### Crystals of four elements: minimum optical phonon frequency, Debye temperature, density and elastic constant C33

This section collects minimum optical phonon frequency, Debye temperature, density and elastic constant C33 for 8 crystals of four elements. The values are results of MACE-MPA-0 calculations carried out with MACE 0.3.16.

```
crystal,min. optical phonon at Γ (cm⁻¹),elastic Debye temperature (K),density (g/cm³),C33 (GPa)
MgHgTeSe (P3m1),36.0,171.2,5.5,65.51
Li16Ta2As8O (R-3),50.5,315.4,3.8,76.66
CaRu2AsP (I4mm),118.0,352.1,6.7,122.55
Mn2GaCdNi4 (R-3m),86.9,310.9,8.3,212.43
Sr2HfSnO6 (P4/m),50.9,498.6,6.8,304.46
La2AlGaO6 (P4/mmm),62.4,586.6,6.8,321.05
Al3NiRhIr (P3m1),131.6,392.5,9.1,356.86
HfNbGe2O8 (I-4m2),123.8,513.3,6.4,414.05
```

There is a general tendency for the minimum optical phonon frequency to be higher in crystals whose elastic constant C33 is higher. An exception is found in Sr2HfSnO6 and CaRu2AsP. The elastic constant C33 is 304.46 GPa for Sr2HfSnO6 and 122.55 GPa for CaRu2AsP, so Sr2HfSnO6 has the higher elastic constant C33, while its minimum optical phonon frequency, 50.9 cm⁻¹, is lower than that of CaRu2AsP, 118.0 cm⁻¹.